Exercise: volume per atom, Fermi velocity and density of states near the Fermi level for a set of crystals of two elements

Consider the following 20 crystals of two elements. Their volume per atom, Fermi velocity and density of states near the Fermi level were calculated using SIESTA at the LDA level, and the results are given in the table. Volumes calculated with LDA tend to be slightly too small, and the densities correspondingly slightly too large.

| crystal | structure | volume per atom (Å³) | mean Fermi velocity (×10⁵ m/s) | DOS within 0.2 eV of the Fermi level (states/eV per atom) |
|---|---|---|---|---|
| Pd3Pt | Cu3Au type | 14.221 | 2.875 | 1.9 |
| Ti3In | P4/mmm | 17.122 | 1.979 | 1.6 |
| Cu2O | antifluorite | 10.445 | 1.169 | 1.2 |
| AuPd3 | Cu3Au type | 14.628 | 3.070 | 1.2 |
| VRh | P4/mmm | 12.941 | 4.572 | 1.1 |
| RhRu3 | Cu3Au type | 13.225 | 6.397 | 0.9 |
| NiRu2 | Immm | 12.171 | 3.935 | 0.9 |
| TiSb | NiAs type | 21.004 | 2.529 | 0.9 |
| Ta2W | P-3m1 | 16.466 | 4.998 | 0.9 |
| TiAl | P-3m1 | 16.025 | 3.720 | 0.7 |
| TiZn3 | Cu3Au type | 13.512 | 3.666 | 0.7 |
| Se2C | CdI2 type | 16.226 | 6.183 | 0.6 |
| AlMo | Cmmm | 14.674 | 6.397 | 0.5 |
| W2Mo | Fmmm | 15.377 | 7.591 | 0.5 |
| TaMo3 | Cmmm | 15.601 | 7.344 | 0.5 |
| AlCu | Fd-3m | 12.930 | 8.304 | 0.4 |
| LiBi | R-3m | 23.097 | 9.596 | 0.4 |
| WP | WC type | 14.090 | 6.996 | 0.4 |
| NaAu | Fd-3m | 18.542 | 7.993 | 0.3 |
| InAg3 | Cu3Au type | 17.354 | 12.769 | 0.3 |

The density of states near the Fermi level and the Fermi velocity broadly move in opposite directions: the crystals with a higher density of states near the Fermi level are, for the most part, those with a lower Fermi velocity. Compare VRh with TiZn3. The density of states near the Fermi level of VRh is higher (1.1 states/eV per atom against 0.7 states/eV per atom), while its Fermi velocity is higher (4.572 ×10⁵ m/s against 3.666 ×10⁵ m/s). Comparing RhRu3 with TiAl gives another exception. Although RhRu3 has the higher density of states near the Fermi level, at 0.9 states/eV per atom against 0.7 states/eV per atom, its Fermi velocity of 6.397 ×10⁵ m/s is higher than the 3.720 ×10⁵ m/s found for TiAl.